Table of band gap and mean nearest-neighbour distance, calculated with PBE+D3(BJ) in GPAW, covering 15 sheets that contain sulfur.

\begin{tabular}{lrrr}
\hline
crystal & form & band gap (eV) & mean nearest-neighbour distance (Å) \\
\hline
Zr2TeSeS2 & 2 layers & 0.00 & 2.6257 \\
Pt3Te3Se2S & single layer & 0.00 & 2.5854 \\
TaTeS & parallel, S over Ta & 0.00 & 2.5768 \\
Pt2TeSe2S & single layer & 0.16 & 2.5304 \\
MoTeS & turned 180°, S over Te & 0.00 & 2.5153 \\
NbS2 & turned 180°, S over S & 0.00 & 2.4666 \\
Pt2TeS & single layer & 0.00 & 2.4636 \\
HfTiS4 & single layer & 0.38 & 2.4578 \\
SiSnSe2S2 & single layer & 0.17 & 2.4409 \\
Ti2SeS3 & 3 layers & 0.16 & 2.4258 \\
Nb2WMoS8 & single layer & 0.00 & 2.4220 \\
TiS2 & turned 180°, S over S & 0.00 & 2.4133 \\
TaReS4 & single layer & 1.34 & 2.4041 \\
ZrHfSeS5 & single layer & 0.83 & 2.3874 \\
Ga3SeS2 & 3 layers & 1.54 & 2.3809 \\
\hline
\end{tabular}

Most crystals with a larger band gap have a smaller mean nearest-neighbour distance, but the trend is not strict. Compare Pt2TeSe2S with Nb2WMoS8: Pt2TeSe2S has the larger band gap (0.16 eV against 0.00 eV) but the larger mean nearest-neighbour distance (2.5304 Å against 2.4220 Å).

The same happens with HfTiS4 against TiS2. HfTiS4 shows the larger band gap, 0.38 eV to 0.00 eV, while its mean nearest-neighbour distance of 2.4578 Å is larger than the 2.4133 Å of TiS2. Range of mean nearest-neighbour distance: from 2.3809 Å for Ga3SeS2 up to 2.6257 Å for Zr2TeSeS2.